**A table of mean nearest-neighbour distance, elastic constant C13, density of states near the Fermi level and shear modulus for crystals of three elements**

The mean nearest-neighbour distance, elastic constant C13, density of states near the Fermi level and shear modulus given below for 19 crystals of three elements come from calculations with PBEsol in VASP.

| crystal | mean nearest-neighbour distance (Å) | C13 (GPa) | DOS within 0.2 eV of the Fermi level (states/eV per atom) | shear modulus (GPa) |
|---|---|---|---|---|
| InCuSn2 (P4/mmm) | 3.15 | 59.71 | 0.45 | 7 |
| YZrHf2 (P-6m2) | 3.13 | 51.31 | 0.92 | 48 |
| YNbPd (I4mm) | 2.84 | 78.63 | 0.90 | 36 |
| MgTiPt2 (P4/mmm) | 2.73 | 116.95 | 0.59 | 81 |
| ZrAl2Cu (P4/nmm) | 2.71 | 72.60 | 0.42 | 63 |
| Co2NiSn (P4/mmm) | 2.59 | 156.15 | 1.32 | 83 |
| Ta2Al3Co (R-3m) | 2.58 | 113.97 | 0.79 | 118 |
| Zr2TaP3 (I4/mmm) | 2.55 | 39.04 | 0.52 | 86 |
| LaRu2P2 (I4/mmm) | 2.49 | 83.48 | 0.49 | 76 |
| TaPdSi (P-62m) | 2.49 | 170.01 | 0.79 | 105 |
| AlFeMo (I4mm) | 2.48 | 178.93 | 0.73 | 114 |
| BeAuSb (P6_3mc) | 2.46 | 42.31 | 0.13 | 24 |
| Ti2PdSi2 (P4/mbm) | 2.44 | 118.17 | 0.52 | 104 |
| Mg2AsH (P4/mmm) | 2.28 | 19.63 | 0.09 | 41 |
| HfSiO (P4/nmm) | 2.21 | 90.21 | 0.17 | 118 |
| V2W3C5 (P-6m2) | 2.15 | 172.55 | 0.54 | 219 |
| Ti2CN (P4/mmm) | 2.12 | 126.60 | 0.31 | 210 |
| GaHgO2 (P6_3/mmc) | 2.09 | 58.82 | 0.45 | 41 |
| ReMoO6 (P4mm) | 1.84 | 114.34 | 0.17 | 104 |

As a rule, though not in every case, the crystals with a higher elastic constant C13 are also those with a higher shear modulus. YNbPd and Zr2TaP3 run against this tendency. Although the elastic constant C13 of YNbPd is higher, 78.63 GPa as against 39.04 GPa, its shear modulus (36 GPa) is lower than that of Zr2TaP3 (86 GPa). Co2NiSn and HfSiO also go against the tendency: Co2NiSn has the higher elastic constant C13 (156.15 GPa against 90.21 GPa), yet its shear modulus is lower than that of HfSiO (83 GPa against 118 GPa). For the 3 crystals that contain zirconium, the mean elastic constant C13 comes to 54.32 GPa, and for the rest it comes to 106.28 GPa. AlFeMo stands out with the highest elastic constant C13, 178.93 GPa, whereas the lowest value, 19.63 GPa, is found for Mg2AsH.